### Table of transverse speed of sound, longitudinal speed of sound and shear modulus for crystals of space group Cc

Listed here are 11 crystals of space group Cc with their transverse speed of sound, longitudinal speed of sound and shear modulus. The values come from calculations with PBEsol, run in VASP 6.6.1.

| crystal | transverse speed of sound (km/s) | longitudinal speed of sound (km/s) | shear modulus (GPa) |
|---|---|---|---|
| Si3GeC2 | 5.6 | 9.0 | 117 |
| Mg2SiGeO6 | 4.3 | 7.4 | 72 |
| Al3AsP2 | 3.9 | 7.0 | 44 |
| GaCuSeS | 2.6 | 4.9 | 34 |
| SiGeAs2O | 2.4 | 3.8 | 25 |
| BaPCl | 1.8 | 3.6 | 12 |
| GeO2 | 1.8 | 3.4 | 12 |
| Ga2TeSeS | 2.0 | 3.3 | 18 |
| AlInSe3 | 1.9 | 3.2 | 16 |
| SiSe2 | 1.9 | 3.2 | 14 |
| In2S3 | 1.7 | 3.1 | 13 |

Si3GeC2 shows the highest longitudinal speed of sound in the table (9.0 km/s), while In2S3 shows the lowest (3.1 km/s). A higher longitudinal speed of sound goes, on the whole, with a higher transverse speed of sound. Against the trend, BaPCl combines a higher longitudinal speed of sound than Ga2TeSeS (3.6 km/s versus 3.3 km/s) with a lower transverse speed of sound (1.8 km/s versus 2.0 km/s). The 4 crystals that contain germanium have a mean longitudinal speed of sound of 5.9 km/s. The others average 4.0 km/s.